Here we look at 16 point defects in crystals that contain carbon. Their change in volume per atom, substitution energy, distance to the site's neighbours and density of states near the Fermi level were calculated with PBEsol in VASP 6.6.1 and are given in the table.

\begin{tabular}{lrrrrrr}
\hline
crystal & crystal structure & defect & change in volume (\%) & substitution energy (eV) & mean distance to neighbours (Å) & DOS within 0.4 eV of the Fermi level (states/eV per atom) \\
\hline
Si4PbC5 & P3m1 & N-doped, cell of 30 atoms & -0.570 & -0.50 & 1.95 & 0.1 \\
SiSn2C & P-4m2 & Bi-doped, cell of 32 atoms & 1.234 & 1.08 & 2.53 & 0.2 \\
Ge2PbC3 & P3m1 & Sn-doped, cell of 24 atoms & 2.644 & 0.42 & 2.18 & 0.2 \\
Si2GeC & Pmm2 & N-doped, cell of 32 atoms & -0.933 & -0.95 & 2.02 & 0.2 \\
Al3InC3 & P-6m2 & N-doped, cell of 28 atoms & -1.008 & -2.96 & 2.03 & 0.2 \\
Zr3HfC3N & R3m & W-doped, cell of 32 atoms & -1.020 & 2.98 & 2.23 & 0.2 \\
CdSiTeC & P3m1 & Al-doped, cell of 36 atoms & 0.214 & -0.63 & 1.90 & 0.3 \\
HfTaNbC3 & P3m1 & Zr-doped, cell of 24 atoms & 0.992 & -0.84 & 2.29 & 0.3 \\
HfNbC2 & P4/mmm & Zr-doped, cell of 32 atoms & 0.265 & 0.25 & 2.28 & 0.3 \\
Nb2W3C2N3 & P3m1 & O-doped, cell of 40 atoms & -0.079 & -1.37 & 2.24 & 0.3 \\
ZrTiCN & R3m & P-doped, cell of 28 atoms & 3.401 & 0.88 & 2.41 & 0.3 \\
TiTa3Al2C2 & P3m1 & N-doped, cell of 32 atoms & -0.314 & -0.73 & 2.16 & 0.3 \\
TaNbC2 & R-3m & W-doped, cell of 28 atoms & -0.538 & 1.63 & 2.21 & 0.3 \\
Zr3VC4 & Pm-3m & Ta-doped, cell of 32 atoms & 0.837 & -1.63 & 2.30 & 0.3 \\
TaNbCN & P3m1 & Se-doped, cell of 36 atoms & 3.383 & 3.97 & 2.41 & 0.4 \\
NbWC & P3m1 & Mo-doped, cell of 27 atoms & 0.001 & -0.12 & 2.11 & 0.4 \\
\hline
\end{tabular}

Crystals with a larger change in volume per atom mostly have a larger distance to the site's neighbours as well. Al-doped CdSiTeC and W-doped Zr3HfC3N go against this. Although Al-doped CdSiTeC has the larger change in volume per atom of the two, 0.214 % against -1.020 %, its distance to the site's neighbours is smaller, 1.90 Å against 2.23 Å.

A similar exception appears for Sn-doped Ge2PbC3 and Zr-doped HfNbC2. Here the change in volume per atom of Sn-doped Ge2PbC3 is larger, 2.644 % against 0.265 % for Zr-doped HfNbC2, but the distance to the site's neighbours of Sn-doped Ge2PbC3 is smaller: 2.18 Å compared with 2.28 Å. Of the crystals in the table, P-doped ZrTiCN has the largest change in volume per atom, at 3.401 %, and W-doped Zr3HfC3N has the smallest change in volume per atom, at -1.020 %.